# Table of maximum atomic spin moment and work function for films with (110) faces that contain platinum

For 9 films with (110) faces that contain platinum, the maximum atomic spin moment and work function were calculated with PBE in the unnamed code and are given below.

```
crystal        crystal structure                    film  max. spin moment of an atom (μB)  work function (eV)
Ti2AlPt(110)                   –  8 Å, Pt at the surface                              0.70               3.921
NiPt(110)                 P4/mmm                  11.5 Å                              0.85               5.277
FeCo2Pt(110)                   –  8 Å, Pt at the surface                              2.82               5.253
Ni3Pt(110)                  C2/m                   8.8 Å                              0.84               5.058
CoPt(110)                 P4/mmm                   5.7 Å                              2.12               5.072
CoCuAuPt(110)               Pmm2                   8.9 Å                              1.99               5.114
Fe2PdPt(110)                Pmmm                   6.6 Å                              3.09               4.861
Co2PdPt(110)                Pmmm                   8.7 Å                              2.01               5.058
CuAuPtRu(110)               Pmm2                   6.7 Å                              0.77               5.204
```

NiPt(110) marks the upper end of the work function range with 5.277 eV, and Ti2AlPt(110) the lower end with 3.921 eV. The maximum atomic spin moment does not follow the work function in any clear way.